# Electron affinity and minimum direct gap for films with (010) faces

The table lists 9 films with (010) faces. For each, it gives the electron affinity and minimum direct gap. The values were calculated with r2SCAN in VASP 6.6.1. The crystal structures had been relaxed with PBE before these calculations.

| crystal | crystal structure | film | electron affinity (eV) | minimum direct gap (eV) |
|---|---|---|---|---|
| Na2Te(010) | Pnma | 9.6 Å | 2.20 | 2.196 |
| LaBO3(010) | P2_1/m | 7.7 Å | 2.32 | 4.180 |
| NaBiS2(010) | Fdd2 | 8.8 Å | 3.73 | 1.470 |
| GaAlN2(010) | Cm | 4.8 Å | 3.73 | 1.963 |
| Al2O3(010) | Pnnm | 14.6 Å | 4.05 | 3.776 |
| Pb2O3(010) | P2_1/c | 8.6 Å | 4.33 | 1.308 |
| CuSbSe2(010) | Pnma | 4.0 Å | 4.33 | 1.058 |
| GeSnO4(010) | Pmn2_1 | 9.3 Å | 6.58 | 1.984 |
| TiSiO4(010) | Cmmm | 9.5 Å | 6.83 | 0.876 |

A larger minimum direct gap generally went with a smaller electron affinity. This was a tendency, not a strict rule. GeSnO4(010) went against this. Its minimum direct gap was larger than that of NaBiS2(010) (1.984 eV against 1.470 eV). Yet its electron affinity was larger: 6.58 eV against 3.73 eV. Compare GaAlN2(010) with GeSnO4(010). Their minimum direct gap values were close, 1.963 eV and 1.984 eV. Their electron affinity values, 3.73 eV and 6.58 eV, were clearly apart.